### Crystals of space group P6_3mc: elastic constant C12, Young's modulus and band gap

Shown below are 9 crystals of space group P6_3mc with their elastic constant C12, Young's modulus and band gap. All values were calculated with PBEsol using VASP.

```
crystal    C12 (GPa)  Young's modulus (GPa)  band gap (eV)
TaNiGe           143                 239.61           0.00
Sc2SeSO           84                 118.56           0.35
MgHgS2            52                  44.55           0.71
Ga4SbP3           47                 112.48           0.49
HgCdSe2           45                  39.29           0.00
Ga2InSb3          33                  61.09           0.00
MgZnCdTe3         32                  39.45           0.96
KMgAs             27                  24.97           0.33
NaSnSb            18                  31.97           0.00
```

Among these crystals, the elastic constant C12 is highest for TaNiGe and lowest for NaSnSb, at 143 GPa and 18 GPa respectively. As a rule, the crystals with the higher Young's modulus are also those whose elastic constant C12 is higher. One counterexample is Ga4SbP3, whose Young's modulus of 112.48 GPa is higher than that of MgHgS2 (44.55 GPa), although its elastic constant C12, 47 GPa, is lower than the 52 GPa of MgHgS2.